### Calculated density of states near the Fermi level, distance to the site's neighbours and change in volume per atom of point defects in crystals that contain hafnium

For 11 point defects in crystals that contain hafnium, the density of states near the Fermi level, distance to the site's neighbours and change in volume per atom were calculated with r2SCAN, using VASP 6.6.1. The results are given in the table below.

```
crystal     crystal structure                      defect  DOS within 0.4 eV of the Fermi level (states/eV per atom)  mean distance to neighbours (Å)  change in volume (%)
HfIrRu2O8                Immm  As-doped, cell of 24 atoms                                                      0.509                             2.36                 6.102
Hf2Ge                  I4/mcm  Al-doped, cell of 24 atoms                                                      0.445                             2.79                 0.615
ZrHf2TiSi8               C222                    12.5% Al                                                      0.394                             2.79                 1.912
Zr2HfTiN4                P2/m                       25% S                                                      0.338                             2.52                13.608
Hf3Ti2MoN6                 Pm                    16.7% Cl                                                      0.325                             2.58                10.801
HfTiN2                  P-3m1                     12.5% C                                                      0.298                             2.22                 1.216
HfN                 rock salt                    12.5% Cd                                                      0.270                             2.34                 2.109
Hf2InC               P6_3/mmc   O-doped, cell of 32 atoms                                                      0.266                             2.29                -0.827
HfTiCN                   P4mm                    12.5% Zr                                                      0.245                             2.26                 0.351
Hf4CN3                   Cmmm  Mo-doped, cell of 32 atoms                                                      0.243                             2.30                -0.725
HfNb5N6                 P-6m2                     5.56% O                                                      0.234                             2.26                 0.166
```

The distance to the site's neighbours and the density of states near the Fermi level mostly move in the same direction. A crystal with a larger distance to the site's neighbours usually also has a higher density of states near the Fermi level. Compare Mo-doped Hf4CN3 and HfTiN2 with 12.5% C: the distance to the site's neighbours is larger for Mo-doped Hf4CN3 (2.30 Å as opposed to 2.22 Å), yet the density of states near the Fermi level of Mo-doped Hf4CN3 is lower, at 0.243 states/eV per atom against 0.298 states/eV per atom.